## Results for crystals of space group P-6m2 that contain nitrogen: maximum zone-centre phonon frequency without LO shift, minimum optical phonon frequency and lattice parameter a

The table below lists the maximum zone-centre phonon frequency without LO shift, minimum optical phonon frequency and lattice parameter a of 8 crystals of space group P-6m2 that contain nitrogen, which we calculate with PBE+D3(BJ) in GPAW.

| crystal | max. phonon at Γ, no LO shift (cm⁻¹) | min. optical phonon at Γ (cm⁻¹) | a (Å) |
|---|---|---|---|
| B4PN3 | 1669.3 | -495 | 2.7236 |
| B4AsN3 | 1567.4 | -537 | 2.8082 |
| B2PN | 1349.6 | -233 | 2.9149 |
| B4SbN3 | 1500.7 | -600 | 2.9827 |
| AlBPN | 1023.1 | 51 | 3.1657 |
| Al2B2AsPN2 | 1010.7 | -107 | 3.2112 |
| AlBAsN | 961.4 | -69 | 3.2581 |
| Al2PN | 716.4 | -309 | 3.6593 |

Al2PN has the largest lattice parameter a in the table, 3.6593 Å, and B4PN3 has the smallest, 2.7236 Å. On the whole, the maximum zone-centre phonon frequency without LO shift falls as the lattice parameter a rises, with some exceptions. The tendency does not hold for B4SbN3 and B2PN. With 2.9827 Å against 2.9149 Å, B4SbN3 has the larger lattice parameter a, yet its maximum zone-centre phonon frequency without LO shift is higher: 1500.7 cm⁻¹ against 1349.6 cm⁻¹. The 4 crystals that contain aluminium have a mean lattice parameter a of 3.3236 Å, the others a mean of 2.8573 Å. The series B4PN3 2.7236 Å, B4AsN3 2.8082 Å, B4SbN3 2.9827 Å replaces one element by the next one down its group, and the lattice parameter a increases at every step. In the table, a negative frequency denotes an imaginary frequency, and an imaginary frequency shows that the structure is not stable in this form.